This table holds calculated values of the elastic constant C44 and Young's modulus for 15 crystals of four elements, obtained with PET-MAD-S 1.6 in UPET.

| crystal | structure | C44 (GPa) | Young's modulus (GPa) |
|---|---|---|---|
| TiTa5Al2C4 | P3m1 | 156.2 | 271.5 |
| InSi2SbO8 | I-4m2 | 97.2 | 254.5 |
| LiTa2SbN4 | I-4m2 | 49.9 | 245.7 |
| AlGa3In2N6 | P3m1 | 69.1 | 218.2 |
| Cd2SiGeO6 | R3 | 39.6 | 174.1 |
| Zr4HgGeC2 | P-6m2 | 53.2 | 165.3 |
| Hf2GeSnC2 | P3m1 | 38.4 | 98.0 |
| Al2Ga3Sb3As2 | R3m | 31.3 | 86.3 |
| SrZrPt2Bi2 | R3m | 28.1 | 80.5 |
| MgZn6HgS8 | P3m1 | 21.9 | 72.2 |
| CaAg2IN | P4/mmm | 28.4 | 65.8 |
| SrAgHSe | P4/nmm | 26.0 | 63.3 |
| InCu2Au2Sn | I4mm | 22.8 | 63.0 |
| Cs2YAgCl6 | P4/mmm | 7.2 | 29.4 |
| Na8Li3InPb4 | P-6m2 | 9.3 | 17.9 |

On the whole, the elastic constant C44 rises with the Young's modulus, with some exceptions. The tendency does not hold for MgZn6HgS8 and SrAgHSe. With 72.2 GPa against 63.3 GPa, MgZn6HgS8 has the higher Young's modulus, yet its elastic constant C44 is lower: 21.9 GPa against 26.0 GPa.

The mean Young's modulus is 52.8 GPa among the 3 crystals that contain silver and 145.6 GPa among the others. The Young's modulus is highest for TiTa5Al2C4, at 271.5 GPa, and lowest for Na8Li3InPb4, at 17.9 GPa.